The change in volume per atom, substitution energy and distance to the site's neighbours shown in the table for 12 point defects in crystals that contain bismuth are not measured but computed, using PBE+D3(BJ) as implemented in the unnamed code.

| crystal | crystal structure | defect | change in volume (%) | substitution energy (eV) | mean distance to neighbours (Å) |
|---|---|---|---|---|---|
| Bi8TeSe3 | P3m1 | Sn-doped, cell of 48 atoms | -0.56 | 0.2 | 3.2014 |
| MnBi2Te2Se2 | Cm | As-doped, cell of 28 atoms | -1.00 | 1.0 | 2.8224 |
| Bi2TeI | R-3m | P-doped, cell of 32 atoms | -2.23 | 0.8 | 2.7506 |
| BiSbTeSe2 | R3m | As-doped, cell of 35 atoms | -1.44 | 0.8 | 2.7408 |
| Bi3Sb3Te5Se4 | P1 | As-doped, cell of 30 atoms | -1.74 | 1.0 | 2.8295 |
| BiI | C2/m | Te-doped, cell of 24 atoms | -1.87 | 1.2 | 2.9815 |
| Bi3Te2S | P-3m1 | I-doped, cell of 36 atoms | 3.03 | 0.1 | 3.2135 |
| BiSb3Te6 | P1 | I-doped, cell of 30 atoms | 0.67 | -0.1 | 3.3080 |
| BiSb3Te4S2 | R3m | Se-doped, cell of 30 atoms | 0.68 | 0.1 | 2.9024 |
| PdBi2 | I4/mmm | As-doped, −1.2% biaxial strain in the (001) plane, cell of 27 atoms | -0.94 | 0.3 | 3.2932 |
| BiSb3Te5Se | R3m | Cl-doped, cell of 40 atoms | 0.63 | -0.2 | 2.9425 |
| Bi4Te3 | R-3m | Se-doped, cell of 28 atoms | -0.89 | -0.2 | 2.9198 |

As a tendency, the crystals whose substitution energy is higher show a smaller change in volume per atom, even if a few do not fit. A counterexample is provided by I-doped Bi3Te2S, whose substitution energy of 0.1 eV is higher than the -0.2 eV of Cl-doped BiSb3Te5Se, while its change in volume per atom (3.03 %) is nevertheless larger than the 0.63 % of Cl-doped BiSb3Te5Se.